### Elastic constant C11 and lattice parameter c of crystals with the rutile structure

The table lists the elastic constant C11 and lattice parameter c of 6 crystals with the rutile structure. All values were calculated with r2SCAN in the unnamed code.

| crystal | C11 (GPa) | c (Å) |
|---|---|---|
| WO2 | 469.55 | 2.6741 |
| TiO2 | 290.83 | 2.9537 |
| RuO2 | 325.28 | 3.1074 |
| SnO2 | 253.95 | 3.2007 |
| SiO2 | 452.92 | 2.6688 |
| GeO2 | 327.91 | 2.8702 |

- Crystals with a larger lattice parameter c mostly have a lower elastic constant C11.
- An exception is WO2. Its lattice parameter c of 2.6741 Å is larger than the 2.6688 Å of SiO2. Its elastic constant C11 of 469.55 GPa is higher than the 452.92 GPa of SiO2.
- WO2 has the highest elastic constant C11, with 469.55 GPa. SnO2 has the lowest, with 253.95 GPa.
- In SiO2 452.92 GPa, GeO2 327.91 GPa, SnO2 253.95 GPa, one element moves down its group. The elastic constant C11 decreases every time.